Below you will find 10 crystals that contain hafnium, each with its mean nearest-neighbour distance, Debye temperature and Poisson's ratio. These numbers were calculated, not measured: the method is SevenNet-l3i5, and the program is SevenNet.

\begin{tabular}{lrrrr}
\hline
crystal & structure & mean nearest-neighbour distance (Å) & elastic Debye temperature (K) & Poisson's ratio \\
\hline
Hf3Mo3Sn2 & R32 & 2.74 & 250 & 0.357 \\
MgHf4Pt & C2/m & 2.93 & 170 & 0.399 \\
HfTi2WSi4 & Pmm2 & 2.60 & 384 & 0.303 \\
ZrHfPb2O6 & R3m & 2.13 & 333 & 0.307 \\
Hf2Co4SiGe3 & Amm2 & 2.38 & 280 & 0.389 \\
HfTa4NbSi12 & I222 & 2.59 & 435 & 0.296 \\
HfTaC2 & P4/mmm & 2.27 & 516 & 0.253 \\
HfMoCN & P3m1 & 2.23 & 479 & 0.326 \\
Hf2SiGeO8 & Cmm2 & 1.89 & 589 & 0.270 \\
HfNbNi2 & P4/mmm & 2.68 & 222 & 0.423 \\
\hline
\end{tabular}

The Debye temperature runs from 170 K for MgHf4Pt up to 589 K for Hf2SiGeO8. There is a tendency here: a higher Poisson's ratio usually goes along with a lower Debye temperature. HfMoCN and HfTi2WSi4 go against this. With 0.326, HfMoCN has the higher Poisson's ratio (for HfTi2WSi4 it is 0.303), but the Debye temperature of HfMoCN, 479 K, is higher than that of HfTi2WSi4, 384 K.